**Antimony-doped crystals compared by maximum gap near the Fermi level and change in volume per atom**

Using PBEsol in VASP 6.6.1, we computed the maximum gap near the Fermi level and change in volume per atom of 8 antimony-doped crystals. The table summarizes what came out.

| crystal | crystal structure | defect | max. gap near the Fermi level (eV) | change in volume (%) |
|---|---|---|---|---|
| CdPbS2 | R-3m | Sb-doped, cell of 28 atoms | 0.7 | -0.6 |
| CdTe | Imm2 | Sb-doped, +1% biaxial strain in the (110) plane, cell of 32 atoms | 0.5 | -0.4 |
| MgCdTe2 | P-4m2 | Sb-doped, cell of 32 atoms | 1.3 | 0.0 |
| MgSe | rock salt | Sb-doped, cell of 32 atoms | 1.1 | 1.9 |
| SiSnC2 | P3m1 | Sb-doped, cell of 32 atoms | 0.5 | 2.4 |
| Si2GeN4 | I-42d | Sb-doped, cell of 28 atoms | 1.6 | 4.9 |
| MgF2 | P4_2/mnm | Sb-doped, −2.4% biaxial strain in the (001) plane, cell of 24 atoms | 3.0 | 5.6 |
| SiGeO4 | P-42_1m | Sb-doped, cell of 24 atoms | 1.7 | 5.8 |

Averaged over the 3 crystals that contain magnesium, the maximum gap near the Fermi level is 1.8 eV, compared with 1.0 eV for the remaining crystals. The table shows a positive tendency between maximum gap near the Fermi level and change in volume per atom. A larger maximum gap near the Fermi level mostly comes with a larger change in volume per atom. Sb-doped MgCdTe2 and Sb-doped SiSnC2 go against this tendency. The maximum gap near the Fermi level of Sb-doped MgCdTe2 (1.3 eV) is larger than that of Sb-doped SiSnC2 (0.5 eV), yet its change in volume per atom (0.0 %) is smaller than the change in volume per atom of Sb-doped SiSnC2 (2.4 %).